# Results for crystals that contain scandium: minimum direct gaps

For 9 crystals that contain scandium, the minimum direct gaps were calculated with r2SCANh using the unnamed plane-wave code. The results are collected in the following table. The atomic positions and cell parameters were fixed at the result of a preceding relaxation with PBE. The mean atomic mass is obtained from the composition and does not depend on the calculations.

```
crystal,mean atomic mass (u),minimum direct gap (eV)
ScInN2 (R-3m),47,3.452
ScInN2 (C2),47,2.874
ScGaIn2O6 (R3),44,3.777
ScInCu2O4 (P-3m1),44,2.395
ScGaN2 (C2),36,2.929
ScGaN2 (R-3m),36,3.892
YSc3AlN5 (R3m),32,2.172
Sc2AlN3 (I4/mmm),26,1.461
ScAlN2 (R-3m),25,3.801
```

The largest minimum direct gap in the table belongs to ScGaN2 (R-3m) (3.892 eV), the smallest to Sc2AlN3 (1.461 eV). In this table, the mean atomic mass shows no clear dependence on the minimum direct gap. Although the minimum direct gap is almost identical for ScInN2 (C2) (2.874 eV) and ScGaN2 (C2) (2.929 eV), the mean atomic mass is 47 u for the former and 36 u for the latter. Along the series ScAlN2 3.801 eV, ScGaN2 (R-3m) 3.892 eV, ScInN2 (R-3m) 3.452 eV, in which a single element is exchanged for the one below it in its group, the minimum direct gap shows no steady trend.